## Effective hole mass, effective electron mass, longitudinal speed of sound and elastic constant C33 of crystals that contain indium

Below are 12 crystals that contain indium, each with its effective hole mass, effective electron mass, longitudinal speed of sound and elastic constant C33 as calculated with r2SCAN in VASP.

```
crystal             hole mass (mₑ)  electron mass (mₑ)  longitudinal speed of sound (km/s)  C33 (GPa)
In3As2P (I-4m2)                0.1                0.03                                4.40         87
AlIn4As5 (I-4m2)               0.1                0.04                                4.44         88
Ga5InAs6 (P3m1)                0.1                0.04                                4.86        145
AlIn2Sb3 (I-4m2)               0.1                0.04                                4.00         72
Ga4InAs5 (I-4)                 0.1                0.04                                4.87        109
In3AsP2 (I-4m2)                0.1                0.05                                4.65         93
AlIn2As3 (I-4m2)               0.1                0.06                                4.64         92
Al2InAs3 (P3m1)                0.2                0.10                                5.23        140
AlIn2AsP2 (I-4m2)              0.2                0.11                                5.23        102
ScIn5N6 (P31m)                 0.4                0.15                                5.81        212
Ca2InAgSe4 (I-42m)             3.6                0.23                                3.46         46
Sc4InN5 (I4/m)                 0.5                0.52                                8.79        374
```

Crystals with a higher longitudinal speed of sound mostly have a higher elastic constant C33 too. Compare AlIn2AsP2 and Ga5InAs6. The longitudinal speed of sound of AlIn2AsP2 is higher, 5.23 km/s against 4.86 km/s, but its elastic constant C33 is lower: 102 GPa against 145 GPa.